Calculated values of mean nearest-neighbour distance, work function and density of states near the Fermi level for 8 films that contain molybdenum follow. Method: PBEsol. Program: GPAW.

| crystal | crystal structure | film | mean nearest-neighbour distance (Å) | work function (eV) | DOS within 0.2 eV of the Fermi level (states/eV per atom) |
|---|---|---|---|---|---|
| Mo6C5(110) | C2/m | 4.4 Å | 2.0153 | 4.007 | 0.801 |
| ZrMoC2(001) | – | 9 Å, Mo at the surface | 2.1096 | 4.209 | 0.553 |
| KAgMo2C2(11-20) | P-6m2 | 9.3 Å | 2.2049 | 2.737 | 0.673 |
| Co3Mo(111) | Cu3Au type | 8.2 Å | 2.4136 | 5.235 | 1.220 |
| MoAs2(100) | C2/m | 11.9 Å | 2.5428 | 4.550 | 0.588 |
| TiMoSi2Ge2(100) | C2 | 8.4 Å | 2.5437 | 4.440 | 0.560 |
| W2MoSi5Ge(010) | Cm | 6.8 Å | 2.5437 | 4.394 | 0.729 |
| Nb2Mo9(111) | – | 10 Å, Nb at the surface | 2.6105 | 3.651 | 1.016 |

The density of states near the Fermi level ranges from 0.553 states/eV per atom for ZrMoC2(001) to 1.220 states/eV per atom for Co3Mo(111). The density of states near the Fermi level and the mean nearest-neighbour distance show no clear relation in this table.